For 14 crystals that contain oxygen, the Debye temperature, maximum zone-centre phonon frequency without LO shift, density and elastic constant C33 were calculated with MACE-MPA-0, using MACE 0.3.16. The results are given in the following table.

| crystal | structure | elastic Debye temperature (K) | max. phonon at Γ, no LO shift (cm⁻¹) | density (g/cm³) | C33 (GPa) |
|---|---|---|---|---|---|
| MgHfB2O6 | R-3 | 586.83 | 1189.0 | 5.285 | 180.1 |
| Sc2AlRuO6 | R-3 | 555.66 | 631.5 | 4.857 | 203.1 |
| Ni2O3 | R-3c | 544.91 | 481.7 | 5.938 | 280.6 |
| Na2MgSi2O6 | R-3 | 494.58 | 1019.7 | 2.697 | 111.2 |
| YGaO3 | R32 | 470.41 | 601.0 | 5.501 | 211.8 |
| Mg3CdO4 | P-4m2 | 438.24 | 578.6 | 3.903 | 126.3 |
| Hf2InCuO6 | R3 | 351.31 | 615.3 | 8.204 | 162.8 |
| LiCdPO4 | I-4 | 340.03 | 953.5 | 3.680 | 66.7 |
| CaMgPt3O8 | R3m | 320.70 | 588.8 | 7.749 | 159.4 |
| Na5Ag3O4 | I4/mmm | 320.18 | 520.9 | 4.116 | 193.4 |
| La2SnPbO6 | R-3 | 303.46 | 548.5 | 6.956 | 106.5 |
| La2AsO2 | I4/mmm | 294.74 | 450.8 | 6.204 | 117.3 |
| ScAgSO | P3m1 | 236.60 | 397.3 | 4.516 | 93.2 |
| Cu3PO4F3 | R3 | 232.46 | 924.7 | 3.352 | 79.0 |

The data show that a higher Debye temperature is usually found alongside a higher elastic constant C33. Na5Ag3O4 and Na2MgSi2O6 do not follow the tendency. The elastic constant C33 is 193.4 GPa for Na5Ag3O4 and 111.2 GPa for Na2MgSi2O6, so higher for Na5Ag3O4, while the Debye temperature of Na5Ag3O4 (320.18 K) is lower than that of Na2MgSi2O6 (494.58 K). The highest Debye temperature in the table is that of MgHfB2O6, at 586.83 K, and the lowest is that of Cu3PO4F3, at 232.46 K.